Minimum optical phonon frequency, bulk modulus, Poisson's ratio and transverse speed of sound for a set of crystals that contain titanium

Calculations with PBEsol in the unnamed plane-wave code have given us the minimum optical phonon frequency, bulk modulus, Poisson's ratio and transverse speed of sound of 13 crystals that contain titanium, which are set out in the table below.

| crystal | min. optical phonon at Γ (cm⁻¹) | bulk modulus (GPa) | Poisson's ratio | transverse speed of sound (km/s) |
|---|---|---|---|---|
| HfTi2WO8 (Pmm2) | 29 | 110.6 | 0.3638 | 2.66 |
| Ti2Pb2O5 (P4/mmm) | -153 | 118.6 | 0.2942 | 2.66 |
| Ti3TaGe2 (I4mm) | 106 | 157.2 | 0.3192 | 2.80 |
| Ti2Al2NiCu2Pt (P-4m2) | 68 | 172.0 | 0.3564 | 2.58 |
| BaSrHfTiO6 (Pmmm) | -263 | 175.7 | 0.2502 | 3.90 |
| HfTiPC (P4/mmm) | -62 | 180.2 | 0.2258 | 3.89 |
| Ti2TaW (Heusler) | 82 | 180.3 | 0.4040 | 1.77 |
| Mg2TiSiO6 (R3) | 240 | 184.1 | 0.2683 | 5.11 |
| TiNiSi (P-62m) | 139 | 188.0 | 0.2630 | 4.26 |
| Ti3GaN2 (P6_3/mmc) | 83 | 195.6 | 0.2262 | 4.76 |
| Ti3Ru2Mo (P4/mmm) | 107 | 217.1 | 0.3202 | 3.25 |
| TiNbAl2Ru4 (R-3m) | 145 | 237.8 | 0.3000 | 3.52 |
| TiNbCN (P4mm) | 143 | 304.9 | 0.2360 | 5.37 |

The minimum optical phonon frequency ranges from -263 cm⁻¹ for BaSrHfTiO6 up to 240 cm⁻¹ for Mg2TiSiO6. The table suggests that a higher bulk modulus goes, more often than not, with a higher minimum optical phonon frequency.

This tendency does not hold everywhere. BaSrHfTiO6 has a higher bulk modulus than HfTi2WO8 (175.7 GPa against 110.6 GPa), yet its minimum optical phonon frequency of -263 cm⁻¹ is lower than the 29 cm⁻¹ of HfTi2WO8. The 3 crystals that contain hafnium have a mean minimum optical phonon frequency of -99 cm⁻¹, against 96 cm⁻¹ for the remaining ones.

This table reports the computed phonon frequencies, with imaginary frequencies given as negative numbers. Any such value indicates that the structure is not stable in its present form. Calculations of this kind do not show whether all of these crystals can actually be made, and some of them exist only on paper.